### Band gap and mean nearest-neighbour distance calculated for sheets that contain aluminium

Calculated values of the band gap and mean nearest-neighbour distance for 11 sheets that contain aluminium are summarized below. The calculations used PBE as implemented in Quantum ESPRESSO 7.5.

| crystal | band gap (eV) | mean nearest-neighbour distance (Å) |
|---|---|---|
| ZnAlGaP2I2 | 1.82 | 2.410 |
| ZnAl2P2I2 | 1.76 | 2.424 |
| GaAlN2 | 2.62 | 1.818 |
| Ga3AlN4 | 2.42 | 1.830 |
| LiAlBr4 | 3.19 | 2.538 |
| Al2TeSe2 | 0.00 | 2.617 |
| AlPd4RuI2 | 0.00 | 2.729 |
| LiAlI4 | 1.68 | 2.794 |
| Al2SeS | 2.03 | 2.398 |
| Al4Te2SeS | 1.38 | 2.520 |
| AlSb | 0.00 | 2.811 |

Averaged over the 3 crystals that contain gallium, the band gap is 2.29 eV. For the remaining crystals, the average is 1.25 eV. A larger band gap is mostly accompanied by a smaller mean nearest-neighbour distance in this set, though not in every case. An example that departs from the trend is LiAlBr4. Its band gap of 3.19 eV lies above the 1.82 eV of ZnAlGaP2I2, yet its mean nearest-neighbour distance is larger: 2.538 Å against 2.410 Å. One more departure from the trend concerns LiAlI4 and Al2TeSe2, where the crystal with the larger band gap, LiAlI4 at 1.68 eV against 0.00 eV, does not have the expected mean nearest-neighbour distance: its value of 2.794 Å is larger than the 2.617 Å found for Al2TeSe2.